## Overview of change in volume per atom and distance to the site's neighbours in point defects in crystals that contain platinum

This table collects calculated change in volume per atom and distance to the site's neighbours for 8 point defects in crystals that contain platinum, obtained with PET-OMAD-S in UPET 0.3.1.

```
crystal	crystal structure	defect	change in volume (%)	mean distance to neighbours (Å)
LaPt5	P6/mmm	10% Cu	-1.56	2.6331
GaInPt	half-Heusler	Ag-doped, cell of 24 atoms	-0.66	2.7006
Ni2Pt2Si3Ge	Pm	25% Pd	-0.30	2.6275
AlPtMo6	Pm-3	Ag-doped, cell of 32 atoms	0.22	2.7872
Pd2Pt2Si3Ge	Pm	16.7% Ga	0.56	2.6581
PtSb	NiAs type	Ag-doped, cell of 32 atoms	0.67	2.8145
NiPt4Si5	P3m1	Au-doped, cell of 30 atoms	0.70	2.6107
HgPt2Se3	P-3m1	In-doped, cell of 36 atoms	1.62	2.6766
```

The largest distance to the site's neighbours in the table belongs to Ag-doped PtSb (2.8145 Å), the smallest to Au-doped NiPt4Si5 (2.6107 Å). The change in volume per atom does not follow the distance to the site's neighbours in any clear way here. The 3 crystals that contain silicon have a mean distance to the site's neighbours of 2.6321 Å, the others a mean of 2.7224 Å.